For this screening we calculated the degree of spin polarisation near the Fermi level, net spin moment per atom and density of states near the Fermi level of 10 crystals that contain yttrium using r2SCAN as implemented in the unnamed plane-wave code, and the results are collected in the table. Structural relaxation was done in a separate step with PBEsol, ahead of these calculations. The mean atomic mass in the table is not a calculated result but follows directly from each formula.

```
crystal           degree of spin polarisation (%)  net moment per atom (μB)  mean atomic mass (u)  DOS within 0.2 eV of the Fermi level (states/eV per atom)
Y2MnCrO6 (P-6m2)                              100                     0.700                 38.07                                                        0.1
LaYCo2O6 (P-3m1)                               33                     0.429                 44.17                                                        0.2
LaYV2O6 (P-3m1)                               100                     0.400                 42.57                                                        0.4
YCo2Pb2 (I4/mmm)                               49                     0.521                124.23                                                        0.8
YMnAl (P4/nmm)                                 12                     1.012                 56.94                                                        0.5
Y2CoNiO6 (P-6m2)                               80                     0.271                 39.14                                                        0.6
YScFe4 (F-43m)                                 20                     1.105                 59.54                                                        0.7
Y2AlCoO6 (P-6m2)                              100                     0.400                 35.97                                                        0.3
GdY5 (Amm2)                                     5                     1.837                100.30                                                        0.8
Y2CrCoO6 (P-6m2)                               44                     0.688                 38.47                                                        0.5
```

Among these crystals, GdY5 has the largest net spin moment per atom, at 1.837 μB, while Y2CoNiO6 has the smallest net spin moment per atom, at 0.271 μB. Crystals with a larger net spin moment per atom mostly have a lower degree of spin polarisation near the Fermi level, though the trend is not strict.

Compare Y2MnCrO6 with LaYCo2O6: the net spin moment per atom is larger for Y2MnCrO6 (0.700 μB against 0.429 μB), while the degree of spin polarisation near the Fermi level is higher (100 % against 33 %). The net spin moment per atom hardly separates Y2MnCrO6 from Y2CrCoO6 (0.700 μB against 0.688 μB), while the degree of spin polarisation near the Fermi level does, at 100 % and 44 %.